## Table of band gap and effective hole mass for crystals that contain aluminium

For 9 crystals that contain aluminium, band gap and effective hole mass were computed with r2SCAN, using GPAW, and are collected below. Relaxation of the structures was done separately, with PBEsol, ahead of these runs. For reference, the mean atomic mass is read off the formula rather than calculated.

```
crystal               band gap (eV)  hole mass (mₑ)  mean atomic mass (u)
AlGa2N3 (R3)                  3.240            0.54                    35
AlGa2N3 (I-4m2)               3.076            0.53                    35
AlGa2N3 (P3m1)                2.968            0.48                    35
AlInAsP (I2_12_12_1)          1.742            0.41                    62
Al3As2P (Imm2)                1.783            0.30                    44
Al2B2AsP3 (Amm2)              0.725            0.30                    30
Al4As3P (Amm2)                1.652            0.29                    45
Al2Ga2InAs3P2 (Pm)            1.254            0.25                    59
Al4SbAs3 (Amm2)               1.169            0.25                    57
```

As a rule, though with exceptions, the effective hole mass is larger in crystals whose band gap is larger. An exception is Al2Ga2InAs3P2 against Al2B2AsP3. Its band gap is larger (1.254 eV against 0.725 eV), yet its effective hole mass is smaller (0.25 mₑ against 0.30 mₑ). Mean effective hole mass: 0.52 mₑ for the 3 crystals that contain nitrogen, 0.30 mₑ for all others.